Calculated volume per atom and maximum atomic spin moment of crystals that contain iridium

We calculated volume per atom and maximum atomic spin moment for 10 crystals that contain iridium with PBEsol. VASP was used for all runs. The results are listed below.

```
crystal            volume per atom (Å³)  max. spin moment of an atom (μB)
Al3CoIr2 (C2/m)                    12.8                             0.116
Ga3Co2Ir (P4/mmm)                  12.3                             0.317
Al5Ag2IrRu (Pmm2)                  18.0                             0.616
Ni2AgIr3 (P3m1)                    13.5                             0.686
Ti4FeNiIr2 (R-3m)                  13.8                             0.930
Co2RhIr (Cm)                       12.1                             1.125
YCo3Ir2 (P6/mmm)                   14.7                             1.377
CrIrO4 (Cmmm)                      10.0                             1.906
Fe3NiPt3Ir (P2/m)                  13.2                             2.950
Mn2PdIr (C2/m)                     13.4                             3.067
```

For Al5Ag2IrRu the volume per atom is 18.0 Å³, the largest value here. For CrIrO4 it is 10.0 Å³, the smallest value. We find no clear trend of the maximum atomic spin moment with the volume per atom in this set. The volume per atom is 13.5 Å³ for Ni2AgIr3 and 13.4 Å³ for Mn2PdIr, almost equal. The maximum atomic spin moment, however, is 0.686 μB and 3.067 μB.